Calculated density, bulk modulus, Young's modulus and volume per atom of crystals that contain boron

The table below lists the density, bulk modulus, Young's modulus and volume per atom of 11 crystals that contain boron, all calculated with PET-OMAD-S in UPET 0.3.1.

```json
[
  {"crystal": "B3PC6N2 (P1)", "density (g/cm³)": 3.43, "bulk modulus (GPa)": 323, "Young's modulus (GPa)": 740.5, "volume per atom (Å³)": 6.6},
  {"crystal": "Al3Ga2B3N8 (Pm)", "density (g/cm³)": 4.28, "bulk modulus (GPa)": 236, "Young's modulus (GPa)": 350.7, "volume per atom (Å³)": 8.8},
  {"crystal": "Ti2NbB6 (R-3m)", "density (g/cm³)": 5.43, "bulk modulus (GPa)": 231, "Young's modulus (GPa)": 516.2, "volume per atom (Å³)": 8.6},
  {"crystal": "ScTaB4 (Pmmm)", "density (g/cm³)": 8.09, "bulk modulus (GPa)": 222, "Young's modulus (GPa)": 488.4, "volume per atom (Å³)": 9.2},
  {"crystal": "B4P3N (P-43m)", "density (g/cm³)": 3.10, "bulk modulus (GPa)": 193, "Young's modulus (GPa)": 411.5, "volume per atom (Å³)": 10.0},
  {"crystal": "GaInB6P4N4 (Cm)", "density (g/cm³)": 3.84, "bulk modulus (GPa)": 136, "Young's modulus (GPa)": 191.7, "volume per atom (Å³)": 11.6},
  {"crystal": "GaBP2 (R3m)", "density (g/cm³)": 3.80, "bulk modulus (GPa)": 108, "Young's modulus (GPa)": 162.7, "volume per atom (Å³)": 15.5},
  {"crystal": "AlB3As4 (P-43m)", "density (g/cm³)": 4.69, "bulk modulus (GPa)": 108, "Young's modulus (GPa)": 174.8, "volume per atom (Å³)": 15.9},
  {"crystal": "GaIn4BAs6 (Cm)", "density (g/cm³)": 5.59, "bulk modulus (GPa)": 61, "Young's modulus (GPa)": 75.5, "volume per atom (Å³)": 24.5},
  {"crystal": "AlIn2BSb4 (Cm)", "density (g/cm³)": 5.52, "bulk modulus (GPa)": 51, "Young's modulus (GPa)": 61.2, "volume per atom (Å³)": 28.4},
  {"crystal": "In4BSb4As (R3m)", "density (g/cm³)": 5.75, "bulk modulus (GPa)": 49, "Young's modulus (GPa)": 54.7, "volume per atom (Å³)": 29.8}
]
```

Of the crystals in the table, B3PC6N2 has the highest bulk modulus, 323 GPa, and In4BSb4As the lowest, 49 GPa. Here the bulk modulus and the volume per atom tend to move in opposite directions. Not every pair follows this. Although Al3Ga2B3N8 has a higher bulk modulus than Ti2NbB6 (236 GPa against 231 GPa), its volume per atom is larger (8.8 Å³ against 8.6 Å³). Averaged over the 4 crystals that contain indium, the bulk modulus is 74 GPa, against 203 GPa for the remaining crystals.